**Elastic constant C44, elastic constant C13, Young's modulus and transverse speed of sound of crystals of three elements**

This table covers 9 crystals of three elements. Their elastic constant C44, elastic constant C13, Young's modulus and transverse speed of sound were calculated with MACE-MPA-0 using MACE.

| crystal | structure | C44 (GPa) | C13 (GPa) | Young's modulus (GPa) | transverse speed of sound (km/s) |
|---|---|---|---|---|---|
| Zr4MoN5 | R-3m | 129.00 | 184 | 264.4 | 3.69 |
| AlFeMo | I4mm | 101.75 | 181 | 209.2 | 3.23 |
| YAlO3 | R-3 | 73.53 | 95 | 183.6 | 3.84 |
| TaSiP | P4/nmm | 89.78 | 95 | 233.4 | 3.24 |
| Co3Cu2Pd | P3m1 | 68.03 | 82 | 203.1 | 2.90 |
| Al4CuAg | I422 | 19.70 | 58 | 70.1 | 2.33 |
| CoAgSn2 | P-3m1 | 39.03 | 52 | 86.2 | 1.98 |
| SrHfZn2 | P4/mmm | 33.62 | 33 | 78.7 | 2.10 |
| GdTlHg | P6_3/mmc | 22.80 | 26 | 55.8 | 1.34 |

A higher transverse speed of sound goes, on the whole, with a higher elastic constant C13. YAlO3 runs against this tendency: its transverse speed of sound of 3.84 km/s is higher than that of AlFeMo (3.23 km/s), yet its elastic constant C13, 95 GPa, is lower than the 181 GPa of AlFeMo. The transverse speed of sound ranges from 1.34 km/s for GdTlHg to 3.84 km/s for YAlO3.